The table below lists the density and volume per atom of 13 crystals that contain bromine, calculated with MACE-MPA-0+D3(BJ) in MACE. The column with the mean atomic mass is derived from the formula, not from the calculated results.

```
crystal,mean atomic mass (u),density (g/cm³),volume per atom (Å³)
CdHg3Br8 (Pmm2),113,5.621,33.3
K3BrCl2 (P3m1),45,2.270,32.7
H6C6Br3N (P2_1/m),21,2.365,14.6
K2SnBr6 (Fm-3m),75,3.845,32.5
Cs3I2Br (Cmmm),122,4.511,44.9
Cs3BiBr6 (Fm-3m),109,3.826,47.2
AgBr (wurtzite),94,5.178,30.1
LiBiBr2Cl2 (Cmmm),74,4.386,28.2
K3BrCl2 (P-6m2),45,2.272,32.7
Rb6Br4O (R-3c),77,3.471,36.9
Rb3Ge3I6Br2Cl (Cm),95,4.064,39.0
Bi2IBr (C2/m),156,6.812,38.1
NaLiNb2Br12 (Pc),73,4.172,29.2
```

Density and mean atomic mass follow each other loosely: the crystals with a higher density are mostly those with a higher mean atomic mass. An exception is found for LiBiBr2Cl2 and Cs3BiBr6: LiBiBr2Cl2 has the higher density of the two (4.386 g/cm³ against 3.826 g/cm³), yet its mean atomic mass is lower (74 u against 109 u). That Cs3BiBr6 is less dense than LiBiBr2Cl2 despite its heavier atoms comes down to volume. Each atom of Cs3BiBr6 occupies 47.2 Å³, each atom of LiBiBr2Cl2 only 28.2 Å³, and since density is mean atomic mass over volume per atom, this difference decides the result.

These results say nothing about whether all the crystals can be produced. Some of them are purely hypothetical.